### Calculated Fermi velocity, mean nearest-neighbour distance and density for crystals of four elements

The Fermi velocity, mean nearest-neighbour distance and density of 19 crystals of four elements were calculated with PW91, using SIESTA 5.4.2, and are collected in the table.

```
crystal   structure  mean Fermi velocity (×10⁵ m/s)  mean nearest-neighbour distance (Å)  density (g/cm³)
CrFeNiCu       P4mm                            2.30                                2.472              8.3
ZnCrFeNi       P4mm                            2.36                                2.519              7.5
CoPtSeO         R3m                            2.88                                2.077             10.1
LaNbCoAu       Amm2                            2.93                                2.666              9.5
TiAlWC          R3m                            3.23                                2.288              8.1
LaZrCoAu       Amm2                            3.27                                2.681              9.4
LaHfCoAu       Amm2                            3.39                                2.638             11.2
TiTaAlCo       Pmmm                            3.40                                2.692              8.8
MnNiPdPt       Pmmm                            3.48                                2.685             12.3
TaAlWC          R3m                            3.74                                2.323             11.7
HfTiCN         P3m1                            4.04                                2.214              9.4
MgCuPCl        Pmm2                            4.63                                2.359              2.8
ZrHfCN         P3m1                            5.06                                2.308              9.8
ScZnAlPd      F-43m                            5.43                                2.764              6.2
TiWCN           R3m                            5.97                                2.140             10.4
TiNbCN          R3m                            6.11                                2.169              6.6
AlNiCuPt      F-43m                            6.36                                2.581             10.8
TiTaCN          R3m                            6.49                                2.173             10.0
AlNiCuAu      F-43m                            7.82                                2.621             10.4
```

Among the entries, the highest Fermi velocity belongs to AlNiCuAu, at 7.82 ×10⁵ m/s, and the lowest to CrFeNiCu, at 2.30 ×10⁵ m/s. In this set, Fermi velocity and density do not appear to be related in any clear way.